### The volume per atom, density and lattice parameter b of crystals of space group P2/m that contain nitrogen

In this section we look at 14 crystals of space group P2/m that contain nitrogen, whose volume per atom, density and lattice parameter b were calculated with r2SCAN in VASP and are given in the table below.

| crystal | volume per atom (Å³) | density (g/cm³) | b (Å) |
|---|---|---|---|
| Sc2AlGaN4 | 10.1 | 4.963 | 3.0789 |
| Y3Sc2AlN6 | 12.6 | 5.144 | 3.2825 |
| Y6ScBN8 | 13.4 | 5.442 | 3.2825 |
| Y6ScAlN8 | 13.5 | 5.520 | 3.3639 |
| Y6ScGaN8 | 13.6 | 5.781 | 3.3714 |
| Y6ScInN8 | 14.0 | 5.964 | 3.4156 |
| YAl2InN4 | 10.9 | 5.976 | 3.1481 |
| HfTi7N8 | 9.8 | 6.616 | 3.0280 |
| AlIn5N6 | 12.0 | 7.922 | 3.2293 |
| ZrHfTiN3 | 11.1 | 8.989 | 3.1593 |
| TiWCN | 10.0 | 10.723 | 2.9353 |
| Zr3Hf5N8 | 11.7 | 11.331 | 3.2055 |
| HfWMo2N4 | 10.4 | 12.173 | 2.9158 |
| Hf5NbN6 | 11.4 | 12.943 | 3.1815 |

In the table, Y6ScInN8 has the largest lattice parameter b and HfWMo2N4 the smallest, with values of 3.4156 Å and 2.9158 Å respectively. On the whole, crystals with a larger volume per atom also tend to have a larger lattice parameter b, although the trend is not without exceptions.

The tendency does not hold for HfWMo2N4 and HfTi7N8. With a larger volume per atom (10.4 Å³ against 9.8 Å³), HfWMo2N4 still has a smaller lattice parameter b (2.9158 Å against 3.0280 Å). In the series Y6ScBN8 3.2825 Å, Y6ScAlN8 3.3639 Å, Y6ScGaN8 3.3714 Å, Y6ScInN8 3.4156 Å, only one element changes, moving down a group of the periodic table, and the lattice parameter b rises at every step. The 6 crystals that contain yttrium have a mean lattice parameter b of 3.3107 Å, while the remaining ones average 3.0917 Å.